Table of volume per atom, band gap and density across crystals of three elements

Using rSCAN in VASP, we computed the volume per atom, band gap and density of 8 crystals of three elements. The table summarizes what came out.

| crystal | volume per atom (Å³) | band gap (eV) | density (g/cm³) |
|---|---|---|---|
| In2NiAg (P3m1) | 19.11 | 0.000 | 8.605 |
| Cs2SnCl6 (Fm-3m) | 31.58 | 3.176 | 3.489 |
| Cs2SnBr6 (Fm-3m) | 36.61 | 1.796 | 4.354 |
| AuPdSn2 (P-31m) | 21.29 | 0.000 | 10.545 |
| Cs2SnI6 (Fm-3m) | 46.12 | 0.418 | 4.584 |
| LiIn2Ir (Heusler) | 17.04 | 0.000 | 10.446 |
| Fe2Co21B6 (Fm-3m) | 9.60 | 0.000 | 8.433 |
| Sn2SeS (R-3m) | 25.75 | 0.000 | 5.618 |

Sorting by volume per atom and by band gap gives broadly similar orders, since crystals with a larger volume per atom tend to have a larger band gap. When Cs2SnI6 and Cs2SnCl6 are compared, the tendency is reversed: Cs2SnI6 has the larger volume per atom, 46.12 Å³ against 31.58 Å³, yet its band gap is smaller, 0.418 eV against 3.176 eV.

The 3 crystals that contain caesium have a mean volume per atom of 38.10 Å³. The others average 18.56 Å³. The series Cs2SnCl6 31.58 Å³, Cs2SnBr6 36.61 Å³, Cs2SnI6 46.12 Å³ replaces a single element by the next one down its group, and each replacement raises the volume per atom.